**Crystals of three elements: calculated density and effective hole mass**

We calculated the density and effective hole mass of 8 crystals of three elements with PBEsol in VASP. The table gives the values.

| crystal | density (g/cm³) | hole mass (mₑ) |
|---|---|---|
| BaLiBi (P6_3/mmc) | 6.090 | 0.11 |
| Al2GaAs3 (Cc) | 4.220 | 0.18 |
| Ca4Sb2O (I4/mmm) | 3.998 | 0.25 |
| Sc4Al3N7 (Immm) | 4.253 | 0.41 |
| AlBiO3 (P-3m1) | 7.591 | 1.36 |
| Mg2SnO4 (Pbam) | 4.919 | 1.57 |
| Mg2VO3 (Immm) | 4.373 | 1.98 |
| K3SbO4 (I-43m) | 3.397 | 3.76 |

Comparing the density with the effective hole mass gave no clear pattern for the crystals in the table. The density ranged from 3.397 g/cm³ for K3SbO4 to 7.591 g/cm³ for AlBiO3, so these two crystals had the lowest and the highest density in the set.